Densities of states near the Fermi level of crystals that contain molybdenum

The densities of states near the Fermi level given here for 9 crystals that contain molybdenum were obtained by calculation, using PBE as implemented in CP2K. Structural relaxation was done beforehand with PBEsol, and the values here were calculated on those structures. The column with the mean atomic mass is derived from the formula of each crystal rather than calculated.

```
crystal    structure  DOS within 0.2 eV of the Fermi level (states/eV per atom)  mean atomic mass (u)
WMoO5           Amm2                                                       0.32                    51
CrMo3C2N2      P-6m2                                                       0.36                    49
NbMoN2         P-6m2                                                       0.43                    54
CrMoC2          R-3m                                                       0.46                    43
RuMo3N4        P-6m2                                                       0.52                    56
TaAlW2Mo4       R-3m                                                       0.70                   120
Zr2Mo2CN       I-4m2                                                       0.78                    67
ZrNbMo2         P2/m                                                       1.04                    94
Rh3Mo2         P-3m1                                                       1.28                   100
```

Looking at the mean atomic mass and the density of states near the Fermi level side by side, the two tend to rise together. Not every pair follows the trend. WMoO5, whose mean atomic mass is higher than that of CrMoC2 (51 u versus 43 u), has a density of states near the Fermi level of 0.32 states/eV per atom, which is lower than the 0.46 states/eV per atom found for CrMoC2. Of all crystals in the table, Rh3Mo2 has the highest density of states near the Fermi level (1.28 states/eV per atom) and WMoO5 the lowest (0.32 states/eV per atom).